Table of volume per atom and density for crystals that contain oxygen

For 11 crystals that contain oxygen, the table gives the volume per atom and density as calculated in SIESTA at the LDA level. Unlike the other columns, the mean atomic mass is fixed by the formula alone. LDA usually gives volumes slightly smaller than measured, and so densities slightly too high. These results say nothing about whether each crystal can actually be made, and some are known only from calculations.

| crystal | structure | volume per atom (Å³) | mean atomic mass (u) | density (g/cm³) |
|---|---|---|---|---|
| Sr4As2O | I4/mmm | 25.96 | 73.76 | 4.718 |
| Ba2BiSbO6 | R-3 | 15.40 | 70.14 | 7.561 |
| ZrGeO3 | cubic perovskite | 13.44 | 42.37 | 5.237 |
| MgZnCd2O4 | P3m1 | 13.43 | 47.31 | 5.850 |
| BaMg3O4 | Pm-3m | 13.34 | 34.28 | 4.267 |
| ScZn3InO6 | R3m | 11.97 | 41.08 | 5.700 |
| NbO2 | rutile | 11.48 | 41.63 | 6.023 |
| Mg2HfO4 | Imma | 11.43 | 41.59 | 6.044 |
| CdCu2O4 | I4_1/amd | 11.39 | 43.36 | 6.323 |
| Zn2CdO3 | I4/mmm | 10.46 | 48.53 | 7.704 |
| HfSiO4 | Cmmm | 9.89 | 45.10 | 7.574 |

The volume per atom ranges from 9.89 Å³ for HfSiO4 to 25.96 Å³ for Sr4As2O. The density and the volume per atom tend to move in opposite directions: a higher density usually comes with a smaller volume per atom. Ba2BiSbO6 and ScZn3InO6 run counter to this tendency. The density of Ba2BiSbO6 (7.561 g/cm³) exceeds that of ScZn3InO6 (5.700 g/cm³), whereas the volume per atom of Ba2BiSbO6 (15.40 Å³) is larger than that of ScZn3InO6 (11.97 Å³). Density is mean atomic mass over volume per atom. For Ba2BiSbO6 the volume per atom is larger than for ScZn3InO6, but the mean atomic mass of 70.14 u against 41.08 u is higher by more, so Ba2BiSbO6 is denser. ZrGeO3 and BaMg3O4 also go against the tendency. With 5.237 g/cm³, ZrGeO3 has a higher density than BaMg3O4 with 4.267 g/cm³. Its volume per atom is nevertheless larger: 13.44 Å³ against 13.34 Å³. Comparing ZrGeO3 with BaMg3O4, the volume per atom points to a lower density for ZrGeO3. The heavier atoms of ZrGeO3, 42.37 u on average against 34.28 u, reverse this and make ZrGeO3 the denser crystal.